Table of volume per atom, Fermi velocity and density of states near the Fermi level for crystals that contain ruthenium

This table collects the calculated volume per atom, Fermi velocity and density of states near the Fermi level of 11 crystals that contain ruthenium. All values come from rSCAN calculations carried out in GPAW.

| crystal | volume per atom (Å³) | mean Fermi velocity (×10⁵ m/s) | DOS within 0.2 eV of the Fermi level (states/eV per atom) |
|---|---|---|---|
| IrRu (R-3m) | 13.8 | 7.2 | 0.882 |
| AlRu (WC type) | 13.9 | 7.1 | 0.457 |
| RuSi2 (fluorite) | 15.0 | 6.1 | 0.701 |
| RuMo (R-3m) | 14.6 | 5.8 | 0.977 |
| IrRu (WC type) | 13.8 | 5.4 | 0.906 |
| Cu2Ru (CdI2 type) | 12.4 | 4.5 | 0.790 |
| NiRu (R-3m) | 12.2 | 4.1 | 1.194 |
| RuMoN2 (P-3m1) | 9.8 | 3.8 | 0.794 |
| CuRu (WC type) | 12.8 | 3.8 | 1.208 |
| NbMnRu2 (Heusler) | 14.7 | 3.7 | 0.674 |
| NbIrRu2 (Heusler) | 14.9 | 2.5 | 1.898 |

Of the crystals listed, RuSi2 has the largest volume per atom (15.0 Å³) and RuMoN2 the smallest volume per atom (9.8 Å³). There is no evident connection here between volume per atom and density of states near the Fermi level. With volumes per atom of 14.7 Å³ and 14.9 Å³, NbMnRu2 and NbIrRu2 are hardly distinguishable by volume per atom, yet the density of states near the Fermi level is 0.674 states/eV per atom for the one and 1.898 states/eV per atom for the other.